For 13 crystals of space group Cmce, densities were calculated with PBEsol in the unnamed code, and the table gives the results. The mean atomic mass is not a calculated result but follows from the formula.

```
crystal  density (g/cm³)  mean atomic mass (u)
H                   0.12                   1.0
K                   0.90                  39.1
Rb                  1.60                  85.5
Cs                  1.71                 132.9
Cl                  2.19                  35.5
Al                  2.24                  27.0
Sn                  6.32                 118.7
Sb                  6.81                 121.8
La2CuO4             7.21                  57.9
CoSn3               8.54                 103.8
Tl                 10.37                 204.4
Re                 18.79                 186.2
Os                 21.14                 190.2
```

Mean atomic mass and density tend to rise together in this table. An exception is Cs. Its mean atomic mass, 132.9 u, is higher than that of La2CuO4, 57.9 u, but its density, 1.71 g/cm³, is lower than the 7.21 g/cm³ of La2CuO4. The volume per atom of Cs, 129.15 Å³, exceeds that of La2CuO4, 13.33 Å³, enough to make Cs the less dense of the two although its atoms are heavier. Density values of 1.60 g/cm³ for Rb and 2.24 g/cm³ for Al give another exception: the density of Rb is lower, although its mean atomic mass is higher (85.5 u against 27.0 u). More room per atom explains why Rb is less dense than Al even with heavier atoms. Its volume per atom is 88.61 Å³, against 20.00 Å³ for Al. Os has the highest density in the table, 21.14 g/cm³. The lowest belongs to H, with 0.12 g/cm³.